# Calculated density, minimum direct gap and volume per atom of crystals that contain chlorine

The calculations cover 6 crystals that contain chlorine. They were run with PBEsol+D3(BJ) in VASP 6.6.1. The table collects the resulting density, minimum direct gap and volume per atom.

\begin{tabular}{lrrrr}
\hline
crystal & structure & density (g/cm³) & minimum direct gap (eV) & volume per atom (Å³) \\
\hline
NaCl & rock salt & 2.3 & 5.24 & 20.7 \\
KCdCClO3 & P-6m2 & 3.7 & 1.56 & 15.8 \\
Cs2Pb2Br3Cl3 & R-3m & 4.7 & 1.43 & 36.4 \\
CdCl2 & R-3m & 4.3 & 3.63 & 23.5 \\
MgCl2 & P6\_3/mmc & 2.1 & 3.95 & 24.8 \\
LaBi2ClO4 & P4/mmm & 8.1 & 1.36 & 16.8 \\
\hline
\end{tabular}

The volume per atom is largest for Cs2Pb2Br3Cl3 (36.4 Å³). It is smallest for KCdCClO3 (15.8 Å³). The minimum direct gap does not follow the volume per atom in any clear way. Neither rises nor falls with the other.